## Films with (110) faces that contain germanium: work function and density of states near the Fermi level

Calculated work function and density of states near the Fermi level are tabulated for 13 films with (110) faces that contain germanium. Calculations were done with LDA in SIESTA 5.4.2. The geometries used here come from an earlier relaxation with PBEsol.

| crystal | crystal structure | film | work function (eV) | DOS within 0.2 eV of the Fermi level (states/eV per atom) |
|---|---|---|---|---|
| Li2ZnGe(110) | F-43m | 10.8 Å | 3.19 | 0.144 |
| NiPtSiGe(110) | P4mm | 7.0 Å | 4.92 | 0.323 |
| Ni2SiGe(110) | Pmm2 | 6.8 Å | 4.83 | 0.370 |
| Li2AgGe(110) | Heusler | 6.6 Å | 3.83 | 0.383 |
| NiGe(110) | Pnma | 8.7 Å | 4.58 | 0.418 |
| PtIrSiGe(110) | Pmc2_1 | 9.3 Å | 4.81 | 0.446 |
| NbWGe4(110) | C2/m | 9.3 Å | 4.89 | 0.548 |
| ScGe(110) | Cmcm | 11.1 Å | 2.33 | 0.557 |
| TiWSi2Ge2(110) | F222 | 6.2 Å | 4.47 | 0.577 |
| WSiGe(110) | I4mm | 11.5 Å | 4.48 | 0.603 |
| HfTiSi2Ge2(110) | F222 | 8.6 Å | 4.05 | 0.623 |
| ScVGe4(110) | F222 | 4.3 Å | 4.20 | 0.630 |
| FeCo2Ge(110) | Heusler | 8.0 Å | 4.86 | 0.676 |

Knowing the work function of a crystal here says little about its density of states near the Fermi level.